# Calculated longitudinal speed of sound, Debye temperature, shear modulus and formation energy for crystals that contain arsenic

Here are 11 crystals that contain arsenic with their longitudinal speed of sound, Debye temperature, shear modulus and formation energy. The values come from PET-OMat-S+D3(BJ) calculations run in UPET.

<table>
<tr><th>crystal</th><th>longitudinal speed of sound (km/s)</th><th>elastic Debye temperature (K)</th><th>shear modulus (GPa)</th><th>formation energy (eV/atom)</th></tr>
<tr><td>Bi3As5Te6 (Pm)</td><td>3.1</td><td>187.7</td><td>21.96</td><td>-0.0352</td></tr>
<tr><td>GaIn4Sb3As2 (Cm)</td><td>3.7</td><td>212.0</td><td>22.44</td><td>-0.0911</td></tr>
<tr><td>Al2Ga2In2Sb5As (Pm)</td><td>4.0</td><td>236.5</td><td>25.10</td><td>-0.0671</td></tr>
<tr><td>Ga4In3As7 (R3m)</td><td>4.3</td><td>263.3</td><td>29.12</td><td>-0.2094</td></tr>
<tr><td>Al2InSb2As (Cm)</td><td>4.4</td><td>257.4</td><td>26.49</td><td>-0.1235</td></tr>
<tr><td>Mg2Ge2SbAs3 (C2)</td><td>4.4</td><td>257.1</td><td>22.54</td><td>-0.1457</td></tr>
<tr><td>Ga4Sb2AsP (I-42m)</td><td>4.5</td><td>296.3</td><td>35.82</td><td>-0.1714</td></tr>
<tr><td>AlGaSbAs (Pm)</td><td>4.6</td><td>291.8</td><td>31.96</td><td>-0.1766</td></tr>
<tr><td>AlGaInAs3 (Cm)</td><td>4.7</td><td>292.5</td><td>32.32</td><td>-0.2688</td></tr>
<tr><td>AlGaIn3AsP4 (Cm)</td><td>5.1</td><td>323.7</td><td>35.19</td><td>-0.2807</td></tr>
<tr><td>Al12BiSb2As3P6 (P1)</td><td>5.8</td><td>368.6</td><td>35.59</td><td>-0.3287</td></tr>
</table>

Bi3As5Te6 has the highest formation energy in the table at -0.0352 eV/atom, and Al12BiSb2As3P6 the lowest at -0.3287 eV/atom. On the whole, Debye temperature goes down as formation energy goes up: where the formation energy is higher, the Debye temperature tends to be lower. Ga4Sb2AsP and Ga4In3As7 go against this. Ga4Sb2AsP has the higher formation energy of the two (-0.1714 eV/atom against -0.2094 eV/atom), yet its Debye temperature is higher: 296.3 K against 263.3 K. Mean formation energy: -0.2603 eV/atom for the 3 crystals that contain phosphorus, -0.1397 eV/atom for all others.